For 8 crystals with the rutile structure, the minimum direct gap, Poisson's ratio, longitudinal speed of sound and lattice parameter c given here were obtained from PBEsol calculations carried out with the unnamed plane-wave code.

```
crystal  minimum direct gap (eV)  Poisson's ratio  longitudinal speed of sound (km/s)  c (Å)
CoF2                        0.33           0.3711                                5.86  3.189
MnF2                        2.11           0.3675                                5.72  3.273
FeF2                        0.23           0.3612                                5.91  3.304
ZnF2                        3.45           0.3537                                5.66  3.128
NiF2                        1.16           0.3488                                6.08  3.039
TiO2                        1.87           0.2888                                9.39  2.939
GeO2                        1.57           0.2583                                8.12  2.884
SiO2                        5.35           0.2102                               11.61  2.678
```

In general, a larger lattice parameter c goes along with a higher Poisson's ratio in this set. The tendency does not hold for every pair. FeF2 has the larger lattice parameter c (3.304 Å against 3.189 Å for CoF2), yet its Poisson's ratio of 0.3612 is lower than that of CoF2, at 0.3711. For the 3 crystals that contain oxygen, the mean Poisson's ratio comes to 0.2524, and for the others to 0.3605. The Poisson's ratio ranges from 0.2102 for SiO2 up to 0.3711 for CoF2.